# Elastic constant C44 and Debye temperature of crystals of four elements

The table lists the elastic constant C44 and Debye temperature of 15 crystals of four elements, calculated with MACE-MPA-0 in MACE.

| crystal | C44 (GPa) | elastic Debye temperature (K) |
|---|---|---|
| Ba2HfRuO6 (Fm-3m) | 80 | 457 |
| MgTi4CdO8 (F-43m) | 39 | 411 |
| Hf2SiGeO8 (I-4) | 77 | 536 |
| ZrHfGe2O8 (P-4m2) | 51 | 449 |
| NiPbBi2O6 (R3) | 44 | 284 |
| Mn2ZnIn8Cu (P422) | 20 | 199 |
| CrCoAsP (P3m1) | 123 | 399 |
| LuTaSi2O8 (I-4m2) | 90 | 570 |
| K2NbSbO6 (Fm-3m) | 95 | 655 |
| Ba2HfTaO6 (P4/mmm) | 68 | 421 |
| In2CuAsSe2 (I-4m2) | 29 | 212 |
| Ba2TiPbO6 (Fm-3m) | 73 | 433 |
| SrCaSn2O6 (Fm-3m) | 74 | 538 |
| Mg2SnPBr3 (P4/mmm) | 15 | 245 |
| ZrHfGe2O8 (P422) | 60 | 495 |

The highest elastic constant C44 belongs to CrCoAsP at 123 GPa, the lowest elastic constant C44 to Mg2SnPBr3 at 15 GPa. Crystals with a higher Debye temperature mostly have a higher elastic constant C44 as well. Not all crystals follow this. ZrHfGe2O8 (P422) has a higher Debye temperature than CrCoAsP (495 K against 399 K) but a lower elastic constant C44 (60 GPa against 123 GPa).